Table of band gaps: crystals that contain lithium

The band gaps below were calculated for 15 crystals that contain lithium with SCAN, using VASP 6.6.1. All crystal structures had first been relaxed with PBE. Mean atomic masses are fixed by the formulas and need no calculation.

| crystal | structure | mean atomic mass (u) | band gap (eV) |
|---|---|---|---|
| LiBeAs | P4/nmm | 30 | 1.39 |
| NaLi2AgS2 | P-4m2 | 35 | 2.04 |
| LiAgSnSb2 | P-4m2 | 95 | 0.00 |
| LiZnN | P4/nmm | 29 | 1.20 |
| LiHf2BiO6 | C2/m | 67 | 3.41 |
| LiInSnSb2 | P-4m2 | 97 | 0.00 |
| Li4InAuSn2 | R-3m | 72 | 0.00 |
| NaLiS | half-Heusler | 21 | 3.70 |
| LiAg | P3m1 | 57 | 0.00 |
| Li2PdH4 | I4/mmm | 18 | 1.65 |
| LiGa2AgSi2 | P-3m1 | 52 | 0.00 |
| LiAu | R-3m | 102 | 0.00 |
| Li2TaNbO6 | P4/m | 38 | 2.39 |
| Li2Ag2Sn2Sb3As | Fmm2 | 91 | 0.00 |
| Li2V3MnO8 | P6_3mc | 25 | 0.26 |

The mean atomic mass is mostly lower where the band gap is larger. Compare LiHf2BiO6 with Li2V3MnO8. With 3.41 eV, LiHf2BiO6 has the larger band gap (against 0.26 eV), yet its mean atomic mass of 67 u is higher than the 25 u of Li2V3MnO8.